This log entry collects the formation energy and volume per atom of 15 crystals of three elements, calculated at the PBE level in VASP.

```
crystal           formation energy (eV/atom)  volume per atom (Å³)
Cr2Tl12Mo (Cm)                         0.323                 26.91
GaFe3O6 (R3)                          -1.375                 10.16
VCd7Ge (Cmmm)                          0.173                 21.77
YMn6Co6 (C2/m)                        -0.046                 12.60
InAu3O2 (R-3m)                        -0.184                 20.49
YV8Sb5 (Pmmn)                         -0.032                 18.72
YCr3Ga2 (P6/mmm)                       0.008                 16.92
Ca2LiNi7 (P-4m2)                       0.028                 15.08
HoNi4B (P6/mmm)                       -0.505                 12.27
TiV3O8 (Immm)                         -2.519                 10.17
SrCo2P3 (P2_1/c)                      -0.536                 18.30
Al6As2C3 (R-3m)                       -0.048                 15.28
MgFe3B2 (P6_422)                      -0.237                 10.35
Y2InN3 (C2/m)                         -1.046                 14.21
GaInN2 (Ima2)                         -0.119                 13.87
```

The largest volume per atom in the table belongs to Cr2Tl12Mo (26.91 Å³), the smallest volume per atom to GaFe3O6 (10.16 Å³). On the whole, volume per atom and formation energy rise together. Where the volume per atom is larger, the formation energy is mostly higher too. Compared with YMn6Co6, SrCo2P3 has a larger volume per atom, 18.30 Å³ against 12.60 Å³, and nevertheless a lower formation energy, -0.536 eV/atom against -0.046 eV/atom. The volume per atom of GaFe3O6 is 10.16 Å³, close to the 10.35 Å³ of MgFe3B2, yet the formation energy is -1.375 eV/atom for one and -0.237 eV/atom for the other.